We calculated band gap, mean nearest-neighbour distance and ionisation energy for 8 sheets that contain sulfur with PBE+D4, using CP2K, and put the results in the table below.

```
crystal                form  band gap (eV)  mean nearest-neighbour distance (Å)  ionisation energy (eV)
GaS                3 layers          1.757                                2.341                    5.80
Al2SeS         single layer          2.043                                2.384                    5.98
In2S3          single layer          1.743                                2.503                    6.08
GaInSeS        single layer          1.259                                2.516                    5.89
InS            single layer          1.834                                2.541                    6.55
Bi2S3          single layer          1.462                                2.676                    6.03
Bi2As2Te2SeS3  single layer          0.461                                2.695                    4.99
Bi4Te2Se3S     single layer          0.824                                2.936                    5.36
```

The range of ionisation energy runs from 4.99 eV for Bi2As2Te2SeS3 up to 6.55 eV for InS. Roughly speaking, crystals with a higher ionisation energy tend to have a larger band gap too.

In2S3 and Al2SeS don't follow the trend. The ionisation energy of In2S3 is 6.08 eV, that of Al2SeS 5.98 eV, yet In2S3 has the smaller band gap: 1.743 eV against 2.043 eV. Take the 3 crystals that contain bismuth: mean ionisation energy 5.46 eV. The others: mean ionisation energy 6.06 eV.